The table below lists the mean nearest-neighbour distance, density and band gap of 9 crystals of space group Cmmm that contain oxygen, all calculated with TM in VASP.

```
crystal,mean nearest-neighbour distance (Å),density (g/cm³),band gap (eV)
Sr4WMoO8,2.1298,6.287,0.00
LaWO4,2.0339,7.377,0.00
LuWO4,2.0020,9.224,0.00
ScWO4,1.9838,6.887,0.00
TiSi3O8,1.7969,4.221,1.84
KTaO3,2.1423,6.637,2.26
ZrSi3O8,1.8166,4.622,2.94
Si3SnO8,1.8103,5.148,3.56
Si3GeO8,1.7839,4.781,4.12
```

Crystals with a larger mean nearest-neighbour distance tend to have a higher density as well, though the trend is not strict. This does not hold for KTaO3 and LuWO4: the mean nearest-neighbour distance of KTaO3 is larger (2.1423 Å compared with 2.0020 Å), but its density is lower, 6.637 g/cm³ against 9.224 g/cm³. Looking at the mean nearest-neighbour distance, the extremes are KTaO3 at 2.1423 Å and Si3GeO8 at 1.7839 Å.